### Computed distance to the site's neighbours and change in volume per atom of germanium-doped crystals

The table below lists the distance to the site's neighbours and change in volume per atom of 7 germanium-doped crystals, calculated with PBEsol in the unnamed code.

| crystal | crystal structure | defect | mean distance to neighbours (Å) | change in volume (%) |
|---|---|---|---|---|
| AlGa3In2SbAs5 | Cm | Ge-doped, cell of 36 atoms | 2.541 | −0.7 |
| Al3B2AsP4 | R3m | Ge-doped, cell of 40 atoms | 2.269 | 0.1 |
| Ag | fcc | Ge-doped, cell of 27 atoms | 2.867 | 0.3 |
| AlCu | C2/m | Ge-doped, cell of 30 atoms | 2.728 | 0.4 |
| AlGa4Bi5 | Cm | Ge-doped, cell of 30 atoms | 2.784 | 0.8 |
| SiC | P6_3mc | Ge-doped, cell of 48 atoms | 2.149 | 3.4 |
| Ti8C5 | R-3m | Ge-doped, cell of 26 atoms | 2.331 | 4.3 |

Plotted against each other, the distance to the site's neighbours and the change in volume per atom of these crystals scatter without a clear trend. Of the crystals in the table, Ge-doped Ag has the largest distance to the site's neighbours, at 2.867 Å, and Ge-doped SiC has the smallest, at 2.149 Å.